### Point defects in crystals that contain oxygen: gap between filled and empty levels and maximum atomic spin moment

For this report I calculated the gap between filled and empty levels and maximum atomic spin moment of 9 point defects in crystals that contain oxygen, using r2SCAN in the unnamed plane-wave code, and the results are gathered in the table below.

| crystal | crystal structure | defect | gap between filled and empty levels (eV) | max. spin moment of an atom (μB) |
|---|---|---|---|---|
| La3SO3 | R-3 | Sb-doped, cell of 28 atoms | 0.11 | 0.02 |
| LaNbO4 | I4_1/a | 12.5% Hf | 0.00 | 0.12 |
| Al2O3 | C2/m | Pb-doped, cell of 40 atoms | 0.45 | 0.19 |
| Hf3Ti3N4O6 | Amm2 | P-doped, cell of 48 atoms | 0.71 | 0.29 |
| Sc2Ge2O7 | C2/m | P-doped, cell of 33 atoms | 1.31 | 0.39 |
| Ba3MgTaNbO9 | P3m1 | Ba vacancy (site 1 of 3), cell of 29 atoms | 0.00 | 0.40 |
| Ti2AlCuO6 | R3 | Li interstitial, cell of 41 atoms | 0.21 | 0.43 |
| BiVO4 | I4_1/a | middle pair of Cl dopants, cell of 24 atoms | 1.13 | 0.70 |
| LiO | P6_3/mmc | Fe-doped, cell of 72 atoms | 0.00 | 3.38 |

Looking at the maximum atomic spin moment, the two ends of the range are Fe-doped LiO at 3.38 μB and Sb-doped La3SO3 at 0.02 μB. I could not find a clear connection between the gap between filled and empty levels and the maximum atomic spin moment in these results.